**Computed electron affinity, band gap and ionisation energy of selected films with (110) faces**

Listed below are the electron affinity, band gap and ionisation energy of 6 films with (110) faces. All values were calculated at the PBE level, with GPAW 26.7.0 used throughout.

| crystal | crystal structure | film | electron affinity (eV) | band gap (eV) | ionisation energy (eV) |
|---|---|---|---|---|---|
| Hg3Te2Se(110) | – | 14 Å, Se at the surface | 4.961 | 0.18 | 5.14 |
| Ge(110) | diamond | 18.3 Å, H-capped | 4.018 | 0.30 | 4.32 |
| Si(110) | diamond | 7.7 Å, H-capped | 3.546 | 1.24 | 4.78 |
| C(110) | diamond | 7.5 Å, H-capped | 1.037 | 2.16 | 3.20 |
| NaH(110) | rock salt | 3.4 Å | 1.417 | 2.86 | 4.28 |
| Si4SeO7(110) | – | 12 Å, Se at the surface | 3.334 | 2.88 | 6.21 |

The extremes of the band gap are given by Si4SeO7(110) with 2.88 eV at the upper end and by Hg3Te2Se(110) with 0.18 eV at the lower end. A larger electron affinity is, in most cases, accompanied by a smaller band gap. Si4SeO7(110) goes against this: its electron affinity is larger than that of C(110) (3.334 eV against 1.037 eV), yet its band gap is larger (2.88 eV against 2.16 eV).